# Crystals of the CsCl type, with lattice parameter a, product of resistivity and mean free path, Drude plasma energy and density of states near the Fermi level

The table lists lattice parameter a, product of resistivity and mean free path, Drude plasma energy and density of states near the Fermi level for 6 crystals of the CsCl type. All values were calculated with PBE+rVV10L in VASP 6.6.1.

| crystal | a (Å) | resistivity × mean free path (×10⁻¹⁶ Ω m²) | Drude plasma energy (eV) | DOS within 0.2 eV of the Fermi level (states/eV per atom) |
|---|---|---|---|---|
| TiRu | 3.07 | 15.362 | 4.768 | 0.26 |
| ScCd | 3.52 | 11.514 | 4.117 | 1.07 |
| ScAg | 3.42 | 10.515 | 4.884 | 0.85 |
| ScPt | 3.29 | 7.431 | 7.158 | 0.61 |
| AlNi | 2.89 | 7.386 | 7.126 | 0.42 |
| ScRu | 3.20 | 6.346 | 7.367 | 0.94 |

Where the lattice parameter a is larger, the density of states near the Fermi level is usually higher as well. Against this trend, the density of states near the Fermi level of TiRu (0.26 states/eV per atom) is lower than that of AlNi (0.42 states/eV per atom), even though the lattice parameter a of TiRu (3.07 Å) is larger than that of AlNi (2.89 Å). The lattice parameter a ranges from 2.89 Å for AlNi to 3.52 Å for ScCd.